# Crystals of space group P2/m that contain germanium: band gap and Young's modulus

For 7 crystals of space group P2/m that contain germanium we calculated the band gap and Young's modulus with PBEsol in the unnamed code. The values are set out in the following table.

```
crystal    band gap (eV)  Young's modulus (GPa)
Pt8Si3Ge             0.0                  201.5
Ti8Si5Ge3            0.0                  157.9
Ge4Te2SeS            0.0                  111.8
GeSn3O8              0.9                  246.0
SiGeSn2O8            1.5                  295.4
Si2GeSnO8            2.5                  365.4
Si3GeO8              3.8                  454.9
```

The data suggest that the Young's modulus is generally higher for crystals with a larger band gap. For the 4 entries that contain oxygen, the mean band gap is 2.2 eV. The remaining entries have a mean of 0.0 eV.